Using PBEsol+D3 in GPAW 26.7.0, the band gaps were calculated for 8 crystals of space group R-3m, and the results are tabulated below. The crystal structures had been relaxed beforehand with r2SCAN. The mean atomic mass is not a calculated result but follows from the formula.

| crystal | band gap (eV) | mean atomic mass (u) |
|---|---|---|
| Mg3ZnGe2O8 | 2.447 | 29.4 |
| GaAgO2 | 0.610 | 52.4 |
| Li2BrCl | 4.993 | 32.3 |
| Mg3ZnSn2O8 | 1.298 | 36.0 |
| GaInSb2 | 0.000 | 107.0 |
| NaInSe2 | 1.002 | 73.9 |
| Cd2TeSe | 0.000 | 107.8 |
| BaPb3 | 0.000 | 189.7 |

As a tendency, a larger band gap goes with a lower mean atomic mass. Compare Li2BrCl with Mg3ZnGe2O8: the band gap is 4.993 eV against 2.447 eV, so larger for Li2BrCl, while the mean atomic mass of Li2BrCl is higher, 32.3 u against 29.4 u.